We computed minimum direct gaps with rSCAN in VASP 6.6.1 for 12 crystals that contain aluminium, and the table gives the results. The geometries come from an earlier relaxation with LDA. The formula alone gives the mean atomic mass, so that column does not depend on the calculations.

```json
[
  {"crystal": "Li5AlTeN2", "structure": "P4/mmm", "mean atomic mass (u)": 24, "minimum direct gap (eV)": 0.8},
  {"crystal": "Al3In2As5", "structure": "R3m", "mean atomic mass (u)": 69, "minimum direct gap (eV)": 1.2},
  {"crystal": "ScAlN2", "structure": "P4/mmm", "mean atomic mass (u)": 25, "minimum direct gap (eV)": 1.1},
  {"crystal": "AlGaIn2O6", "structure": "Cm", "mean atomic mass (u)": 42, "minimum direct gap (eV)": 2.6},
  {"crystal": "Y2Al3GaN6", "structure": "P3m1", "mean atomic mass (u)": 34, "minimum direct gap (eV)": 1.7},
  {"crystal": "TaAlO4", "structure": "P-4m2", "mean atomic mass (u)": 45, "minimum direct gap (eV)": 3.6},
  {"crystal": "Al3BAs4", "structure": "R3m", "mean atomic mass (u)": 49, "minimum direct gap (eV)": 0.7},
  {"crystal": "Sc2Al3GaN6", "structure": "P3m1", "mean atomic mass (u)": 27, "minimum direct gap (eV)": 2.3},
  {"crystal": "Al2CO", "structure": "P-6m2", "mean atomic mass (u)": 20, "minimum direct gap (eV)": 2.5},
  {"crystal": "Sc3AlInN5", "structure": "R3m", "mean atomic mass (u)": 35, "minimum direct gap (eV)": 2.1},
  {"crystal": "Al3Ga2As5", "structure": "R3m", "mean atomic mass (u)": 60, "minimum direct gap (eV)": 1.7},
  {"crystal": "Al3GaIn2N6", "structure": "P3m1", "mean atomic mass (u)": 39, "minimum direct gap (eV)": 3.0}
]
```

The mean atomic mass and the minimum direct gap appear to vary independently across this table. For the minimum direct gap, the extremes are TaAlO4 (3.6 eV) and Al3BAs4 (0.7 eV).

A word of caution: some of these crystals exist only on paper. Calculations of this kind don't show whether all of them can be made.